### Formation energy, density and mean nearest-neighbour distance of crystals of space group P4mm

The following table collects calculated formation energy, density and mean nearest-neighbour distance for 13 crystals of space group P4mm. We obtain them with PBE in VASP 6.6.1. Unlike the other columns, the mean atomic mass comes from the formula alone, not from the calculations.

```
crystal	formation energy (eV/atom)	density (g/cm³)	mean nearest-neighbour distance (Å)	mean atomic mass (u)
ScTi3Al12	-0.41	3.3	2.7797	32.0
TaAlCu2	-0.12	9.8	2.5979	83.8
PtRuSiGe	-0.29	11.3	2.5718	99.2
FeCoSiGe	-0.21	7.8	2.4247	53.9
Ta3NbS10	-0.52	3.3	2.3306	68.3
AuBiO2	-0.33	11.0	2.3120	109.5
Hf2HgN2	-0.79	10.1	2.1947	117.1
Ta3W3N4	-0.64	16.2	2.1881	115.0
PbTiO3	-2.34	7.2	1.9930	60.6
TiZnBi2O6	-1.78	7.4	1.9810	62.7
YB5C	-0.19	3.9	1.7662	22.1
MgTiOs2C4	0.45	8.7	1.7511	62.6
MgVOs2C4	0.59	8.8	1.7314	63.0
```

Across the table, the formation energy and the mean atomic mass vary without any evident connection. The lowest formation energy belongs to PbTiO3 (-2.34 eV/atom), the highest formation energy to MgVOs2C4 (0.59 eV/atom). The mean formation energy is -1.48 eV/atom among the 3 crystals that contain oxygen, compared with -0.21 eV/atom among the others.